Calculated maximum zone-centre phonon frequency without LO shift and density of crystals that contain silicon

Calculations with PET-OMat-S in UPET 0.3.1 were carried out for 17 crystals that contain silicon. The table gives the resulting maximum zone-centre phonon frequency without LO shift and density.

\begin{tabular}{lrr}
\hline
crystal & max. phonon at Γ, no LO shift (cm⁻¹) & density (g/cm³) \\
\hline
Si3N4 (P31c) & 997.6 & 3.12 \\
Si2SnC5 (Cm) & 978.6 & 4.47 \\
Si3GeC2 (P6\_3mc) & 836.0 & 3.81 \\
Si5Ge2C3 (R3m) & 807.1 & 3.85 \\
ZnGa6SiN8 (P-42m) & 779.1 & 5.64 \\
ZrNbSiB (R3m) & 528.1 & 5.89 \\
MgCo6Si6 (P6/mmm) & 502.5 & 5.86 \\
Co2NiPtSi4 (Pm) & 438.1 & 7.86 \\
Ti2NiPtSi2 (Pmn2\_1) & 423.0 & 7.94 \\
ZrNbSi2 (Pmc2\_1) & 417.3 & 6.03 \\
TiNi2PdSi4 (Pm) & 415.7 & 5.74 \\
Ti4Ni4Si3Ge (Pm) & 412.1 & 6.03 \\
Pd3PtSi3Ge (Pm) & 358.6 & 8.96 \\
Hf2GaSi (Pmn2\_1) & 357.9 & 10.51 \\
Co5Si3Ge2 (C2/m) & 353.0 & 7.53 \\
Hf2SiGeSe2 (P-4m2) & 300.8 & 9.15 \\
Pd4SiGe3 (R3) & 284.1 & 8.83 \\
\hline
\end{tabular}

There is a general tendency for the density to be lower in crystals whose maximum zone-centre phonon frequency without LO shift is higher. Comparing Co2NiPtSi4 with TiNi2PdSi4 gives a counterexample. The maximum zone-centre phonon frequency without LO shift is higher for Co2NiPtSi4 (438.1 cm⁻¹ against 415.7 cm⁻¹), while the density is higher (7.86 g/cm³ against 5.74 g/cm³). Likewise, Ti2NiPtSi2 does not follow the tendency when set beside Ti4Ni4Si3Ge. Its maximum zone-centre phonon frequency without LO shift is higher (423.0 cm⁻¹ against 412.1 cm⁻¹ for Ti4Ni4Si3Ge), and yet its density (7.94 g/cm³) is higher than that of Ti4Ni4Si3Ge (6.03 g/cm³). With values of 357.9 cm⁻¹ and 353.0 cm⁻¹, Hf2GaSi and Co5Si3Ge2 hardly differ in maximum zone-centre phonon frequency without LO shift. Their density, however, is 10.51 g/cm³ and 7.53 g/cm³ respectively. The highest density in the table belongs to Hf2GaSi, at 10.51 g/cm³. The lowest belongs to Si3N4, at 3.12 g/cm³.